Formation energy and mean nearest-neighbour distance of 11 crystals that contain niobium, from LDA calculations in SIESTA. The mean atomic mass is not a calculated result. It follows from the formula.

\begin{tabular}{lrrr}
\hline
crystal & formation energy (eV/atom) & mean atomic mass (u) & mean nearest-neighbour distance (Å) \\
\hline
NbW3Te3Se5 (P3m1) & -0.3927 & 119 & 2.6148 \\
NbMoTe2Se2 (Pm) & -0.5476 & 100 & 2.6213 \\
TaNbSe5 (I4mm) & -0.1513 & 96 & 2.4138 \\
Hf3NbAlSi3 (Pm) & -0.7589 & 92 & 2.5366 \\
NbW3SeS7 (P3m1) & -1.0964 & 79 & 2.4188 \\
TaNbCo6 (P-6m2) & -0.3174 & 78 & 2.4334 \\
Ta3Nb4N7 (C2/m) & -1.6026 & 72 & 2.1561 \\
Ta2Nb3C2N3 (Amm2) & -1.2101 & 71 & 2.2076 \\
NbW2MoSi8 (P2/m) & -0.5063 & 65 & 2.6001 \\
Hf2TiNbO8 (Cmm2) & -3.5822 & 52 & 1.9949 \\
NbAl5 (P-3m1) & -0.0186 & 38 & 2.7824 \\
\hline
\end{tabular}

Where formation energy is higher, mean nearest-neighbour distance is mostly larger as well. TaNbSe5 and NbMoTe2Se2 go against this. TaNbSe5 has the higher formation energy (-0.1513 eV/atom against -0.5476 eV/atom) but a smaller mean nearest-neighbour distance (2.4138 Å against 2.6213 Å). The largest mean nearest-neighbour distance belongs to NbAl5 at 2.7824 Å, the smallest mean nearest-neighbour distance to Hf2TiNbO8 at 1.9949 Å. Some of these crystals exist only on paper, and calculations of this kind cannot tell whether they can be made.